### Results for crystals of space group F-43m: minimum direct gap, density, formation energy and mean nearest-neighbour distance

This table covers 13 crystals of space group F-43m. Their minimum direct gap, density, formation energy and mean nearest-neighbour distance come from WC calculations run in GPAW 26.7.0.

```
crystal,minimum direct gap (eV),density (g/cm³),formation energy (eV/atom),mean nearest-neighbour distance (Å)
SiPb6O8,2.3,7.88,-1.4500,2.004
ZnGa4CdO8,1.9,6.25,-1.7723,2.012
Si5PbN8,2.4,5.81,-0.6356,1.869
HfSi5N8,3.3,5.54,-1.0134,1.864
SiSn6O8,1.6,5.31,-1.6006,1.946
ZnAl4CdO8,3.2,4.87,-2.5764,1.943
Sc4ZnCdO8,3.0,4.68,-2.9408,2.073
ZrSi5N8,3.4,4.42,-1.0056,1.864
SiGe6O8,2.4,4.14,-1.4974,1.835
TiSi5N8,3.2,4.04,-1.0554,1.854
Si5CN8,2.0,4.02,-0.6262,1.728
ZrSiO4,5.1,2.17,-3.0149,1.686
TiSiO4,4.3,1.87,-2.8813,1.661
```

Where the mean nearest-neighbour distance is larger, the density is usually higher too. The tendency fails for Sc4ZnCdO8 and Si5PbN8. Although Sc4ZnCdO8 has the larger mean nearest-neighbour distance, 2.073 Å against 1.869 Å, its density of 4.68 g/cm³ is lower than the 5.81 g/cm³ of Si5PbN8.